# Mean nearest-neighbour distance and effective electron mass computed for crystals of four elements

For 12 crystals of four elements, the mean nearest-neighbour distance and effective electron mass given below were obtained from HSE06 calculations performed with VASP.

| crystal | mean nearest-neighbour distance (Å) | electron mass (mₑ) |
|---|---|---|
| Mg2InCuS4 (I-42m) | 2.3998 | 0.234 |
| MgZrTlIr (F-43m) | 2.8662 | 0.893 |
| CsRb3Pb4Br12 (Im-3m) | 3.2178 | 0.220 |
| ScInAg2S4 (P222_1) | 2.4864 | 0.316 |
| Cd4SiSnO8 (P2/m) | 2.0323 | 0.220 |
| MgSnBiP (I2_12_12_1) | 2.6419 | 0.057 |
| ZnAlSeN (R3m) | 2.0932 | 0.144 |
| AlCdSbSe (R3m) | 2.5548 | 0.126 |
| CdAg2SiTe4 (I-42m) | 2.6380 | 0.110 |
| MgZrInIr (F-43m) | 2.8485 | 0.917 |
| Cu3AgSb4S8 (Pm) | 2.3721 | 0.383 |
| CuAg3Sb4S8 (Pm) | 2.4416 | 0.382 |

The largest mean nearest-neighbour distance in the table is that of CsRb3Pb4Br12, at 3.2178 Å, whereas Cd4SiSnO8, at 2.0323 Å, has the smallest. No clear relation between the mean nearest-neighbour distance and the effective electron mass is apparent in these data.